# Table of bulk modulus and formation energy: crystals that contain zinc

Calculated with PBEsol in SIESTA: bulk modulus and formation energy of 13 crystals that contain zinc.

| crystal | bulk modulus (GPa) | formation energy (eV/atom) |
|---|---|---|
| MgZnF4 (Cmmm) | 105.71 | −3.0327 |
| MgZn2CdO4 (P3m1) | 134.07 | −1.7733 |
| MgZn2CdO4 (Amm2) | 110.21 | −1.6727 |
| ZnCdGeO4 (Pmma) | 157.11 | −1.4630 |
| Zn4TeO7 (F-43m) | 134.71 | −1.1827 |
| Sr4MgZnN4 (Cmmm) | 70.77 | −0.8244 |
| ZnCd3SeS3 (R3m) | 69.96 | −0.6944 |
| ZnHg2S3 (P3m1) | 74.44 | −0.5488 |
| ZnHgSe2 (P3m1) | 56.37 | −0.3976 |
| YZn (CsCl type) | 72.43 | −0.3115 |
| Zn4TeSe3 (Pm-3m) | 75.52 | −0.2950 |
| ZnTe (rock salt) | 64.62 | −0.1200 |
| ZnIn2 (fluorite) | 52.44 | 0.0716 |

Of all entries, ZnIn2 shows the highest formation energy (0.0716 eV/atom) and MgZnF4 the lowest (−3.0327 eV/atom). Sorting by bulk modulus brings out an inverse trend. A higher bulk modulus generally means a lower formation energy. Against the trend, Zn4TeSe3 has a higher bulk modulus than ZnCd3SeS3, 75.52 GPa against 69.96 GPa, and a formation energy that is higher, −0.2950 eV/atom against −0.6944 eV/atom. The same break shows for ZnCdGeO4 against MgZnF4. With the higher bulk modulus, 157.11 GPa against 105.71 GPa, ZnCdGeO4 still has a formation energy that is higher, −1.4630 eV/atom against −3.0327 eV/atom. Split the table into the 4 crystals that contain magnesium and the rest. The mean formation energy is −1.8258 eV/atom in the first group and −0.5490 eV/atom in the second.